For each of 11 crystals that contain magnesium, the table gives effective electron mass, effective hole mass, shear modulus and Debye temperature. Values are results of r2SCAN calculations carried out with GPAW.

```
crystal       structure  electron mass (mₑ)  hole mass (mₑ)  shear modulus (GPa)  elastic Debye temperature (K)
MgSe           wurtzite                0.22            0.63                   17                          258.8
MgSe          rock salt                0.30            0.40                   47                          402.8
MgSnPbS3           P3m1                0.31            0.24                   33                          289.8
CaMgSe2          P4/mmm                0.30            0.39                   39                          362.9
Mg2AlCuSe4        I-42m                0.18            0.98                   22                          273.1
CsKMgTe2          P-4m2                0.27            1.31                    7                          133.1
Mg2AlCuTe4        I-42m                0.18            0.57                   18                          216.2
MgCdHgTe3          P3m1                0.08            0.22                   14                          159.4
MgZn3Se4          P-4m2                0.15            0.36                   26                          272.6
Ca3MgSe4          Pm-3m                0.21            0.40                   37                          351.5
MgS         zinc blende                0.28            0.73                   21                          378.1
```

MgSe (rock salt) has the highest Debye temperature in this set (402.8 K). The lowest value is that of CsKMgTe2 (133.1 K). The Debye temperature and the shear modulus broadly rise together: a higher Debye temperature usually comes with a higher shear modulus. The tendency does not hold for MgS compared with MgSnPbS3. With a higher Debye temperature (378.1 K, against 289.8 K for MgSnPbS3), MgS has a lower shear modulus, 21 GPa against 33 GPa. The mean Debye temperature is 169.6 K over the 3 crystals that contain tellurium and 323.7 K over all other entries.